### Calculated formation energy and net spin moment per atom for crystals that contain cobalt

For 10 crystals that contain cobalt, the formation energy and net spin moment per atom were calculated with PBE using VASP. The values are given below.

| crystal | formation energy (eV/atom) | net moment per atom (μB) |
|---|---|---|
| CoAg3 (P-6m2) | 0.249 | 0.44 |
| Sr3Tl2Co8Sn (Pnnm) | 0.148 | 0.80 |
| SrInCo5 (R-3m) | 0.129 | 1.03 |
| Ta7Co6C8 (P6/m) | 0.036 | 0.00 |
| AlCo8W3 (R3m) | -0.023 | 0.40 |
| La2Co3Os (P6_3/mmc) | -0.047 | 0.00 |
| Co16W6SiGe6 (Fm-3m) | -0.067 | 0.00 |
| TaCoC (Pmma) | -0.105 | 0.11 |
| Na3Co4Ge4 (I-43m) | -0.153 | 0.00 |
| Hf9Co2As4 (P4/mbm) | -0.734 | 0.00 |

Net spin moment per atom and formation energy follow each other loosely: the crystals with a larger net spin moment per atom are mostly those with a higher formation energy. Exceptions exist, such as TaCoC compared with Ta7Co6C8. The net spin moment per atom of TaCoC (0.11 μB) is larger than that of Ta7Co6C8 (0.00 μB), but its formation energy (-0.105 eV/atom) is lower than 0.036 eV/atom.